Crystals of space group P4mm and their calculated volume per atom, formation energy and density

We calculated the volume per atom, formation energy and density of 11 crystals of space group P4mm using r2SCAN+rVV10 as implemented in VASP, and the results are collected in the following table. The mean atomic mass is not a calculated result but follows directly from the chemical formula.

```
crystal     volume per atom (Å³)  formation energy (eV/atom)  density (g/cm³)  mean atomic mass (u)
ZnCuO2                     11.37                     -0.9282             5.87                 40.23
CrReO6                     13.04                     -1.5665             5.32                 41.77
BaTiO3                     12.78                     -3.5342             6.06                 46.64
ZnCdGeO3                   14.08                     -0.9860             5.87                 49.74
CuSnO2                     15.80                     -0.9673             5.63                 53.56
ZnSnO2                     16.62                     -1.3066             5.40                 54.02
Zn2CdSn3O6                 16.65                     -1.2018             5.78                 57.94
CdSnS2                     24.46                     -0.3877             5.01                 73.81
SnPbBr2O2                  20.39                     -1.2186             7.03                 86.29
Cd4TeSeS2                  23.30                     -0.5838             6.42                 90.04
Cu2Ag2TeSe                 18.61                     -0.0525             8.17                 91.57
```

The volume per atom and the mean atomic mass tend to increase together, so that crystals whose volume per atom is larger mostly show a higher mean atomic mass. This trend does not hold for every pair, however. Of CdSnS2 and Cu2Ag2TeSe, CdSnS2 has the larger volume per atom (24.46 Å³ against 18.61 Å³), yet its mean atomic mass (73.81 u) is lower than that of Cu2Ag2TeSe (91.57 u). The 8 crystals that contain oxygen have a mean volume per atom of 15.09 Å³, while the remaining ones average 22.12 Å³.